## The density and band gap of crystals of space group R-3m

The table below lists the density and band gap of 9 crystals of space group R-3m, calculated with WC in ABINIT 10.8.3.

```
crystal  density (g/cm³)  band gap (eV)
IrRu               17.62           0.00
LiScS2              2.78           1.35
TiMo                7.55           0.00
RbScS2              3.43           1.63
B6As                3.62           2.63
B6P                 2.62           2.41
BaHgF4              6.80           2.25
BaCdF4              5.57           3.85
MgAl                2.21           0.00
```

The band gap and the density show no clear relation in this table.